Computed density, band gap and mean nearest-neighbour distance for crystals that contain mercury

The following 11 crystals that contain mercury are shown with density, band gap and mean nearest-neighbour distance. The calculations used r2SCAN+D4 and were run in the unnamed plane-wave code.

```
crystal             density (g/cm³)  band gap (eV)  mean nearest-neighbour distance (Å)
CdHgS2 (R3m)                    6.2           0.53                               2.5419
Cd3Hg3Te3Se2S (Cm)              6.7           0.00                               2.6494
Hg2AsI (R3m)                    7.4           0.00                               2.6793
MgHg3S2O2 (P3m1)                7.5           0.00                               2.2818
Hg5TeSe4 (I-4m2)                7.9           0.00                               2.6890
HgTe (P3_221)                   8.7           0.78                               2.7191
ZnHgO2 (P3m1)                   8.8           0.00                               2.0030
MgHg3O4 (P3m1)                  9.1           0.00                               2.0913
HgF2 (fluorite)                 9.3           1.50                               2.3966
HgO2 (Pa-3)                     9.4           0.00                               1.7701
LaHg (CsCl type)                9.6           0.00                               3.3657
```

No clear link between band gap and mean nearest-neighbour distance appears in these data. The mean nearest-neighbour distance ranges from 1.7701 Å for HgO2 to 3.3657 Å for LaHg.